Calculated lattice parameter c, formation energy and lattice parameter b for crystals of space group Cmm2 that contain carbon

Here you will find calculated values of the lattice parameter c, formation energy and lattice parameter b for 7 crystals of space group Cmm2 that contain carbon. The calculations were done with PBEsol in VASP. The column with the mean atomic mass is derived from the formula of each crystal rather than calculated.

| crystal | c (Å) | mean atomic mass (u) | formation energy (eV/atom) | b (Å) |
|---|---|---|---|---|
| Ti2Cr2CN3 | 5.785 | 31.7 | −1.05 | 8.32 |
| Si5Sn2C | 5.487 | 48.7 | 0.34 | 7.75 |
| Ge2SnCO8 | 6.540 | 33.7 | −1.22 | 6.28 |
| Hf2NbMoC4 | 5.338 | 74.2 | −0.14 | 6.15 |
| Ta2NbMoC4 | 5.175 | 74.8 | −0.21 | 5.99 |
| Ti2NbMoC4 | 5.162 | 41.6 | −0.14 | 5.94 |
| NbW2MoC4 | 5.071 | 75.6 | −0.20 | 5.86 |

Of all crystals in the table, Ti2Cr2CN3 has the largest lattice parameter b (8.32 Å) and NbW2MoC4 the smallest (5.86 Å). Looking at the lattice parameter b and the lattice parameter c side by side, the two tend to rise together. Ti2Cr2CN3 and Ge2SnCO8 go against this tendency. The lattice parameter b of Ti2Cr2CN3 (8.32 Å) is larger than that of Ge2SnCO8 (6.28 Å), yet its lattice parameter c (5.785 Å) is smaller than the lattice parameter c of Ge2SnCO8 (6.540 Å).